Calculated Young's modulus, longitudinal speed of sound, elastic constant C11 and effective electron mass of crystals of space group P4/mmm

I calculated the Young's modulus, longitudinal speed of sound, elastic constant C11 and effective electron mass of 11 crystals of space group P4/mmm with PBEsol, using VASP 6.6.1, and the values are collected below.

\begin{tabular}{lrrrr}
\hline
crystal & Young's modulus (GPa) & longitudinal speed of sound (km/s) & C11 (GPa) & electron mass (mₑ) \\
\hline
Sr2HfTiO6 & 274.29 & 7.11 & 322.78 & 0.609 \\
Mg2HfTiO6 & 220.54 & 7.65 & 294.45 & 0.276 \\
Al5InN6 & 422.94 & 9.66 & 529.69 & 0.400 \\
BaSrH4 & 52.29 & 4.23 & 60.95 & 0.482 \\
Ba2HfTiO6 & 277.38 & 6.63 & 326.13 & 0.617 \\
K2TaNbO6 & 308.39 & 7.87 & 354.05 & 0.385 \\
CsKNb2O6 & 291.20 & 7.74 & 339.79 & 0.377 \\
Al2GaInN4 & 363.24 & 8.21 & 460.82 & 0.264 \\
K2PdCl4 & 20.76 & 3.04 & 30.00 & 0.987 \\
BaSr2Hf3O9 & 264.48 & 6.33 & 366.60 & 0.458 \\
KLaHf2O6 & 247.68 & 6.33 & 345.80 & 0.559 \\
\hline
\end{tabular}

Of all entries, K2PdCl4 shows the largest effective electron mass, at 0.987 mₑ, while the smallest effective electron mass belongs to Al2GaInN4, at 0.264 mₑ. Most crystals with a higher longitudinal speed of sound have a smaller effective electron mass. Al5InN6 and Mg2HfTiO6 go against this. Al5InN6 has the higher longitudinal speed of sound of the two (9.66 km/s against 7.65 km/s), but its effective electron mass of 0.400 mₑ is larger than the 0.276 mₑ of Mg2HfTiO6. I also see the tendency broken for Ba2HfTiO6 against BaSrH4. With 6.63 km/s, Ba2HfTiO6 has a higher longitudinal speed of sound than BaSrH4 (4.23 km/s), while its effective electron mass (0.617 mₑ) is larger than that of BaSrH4 (0.482 mₑ).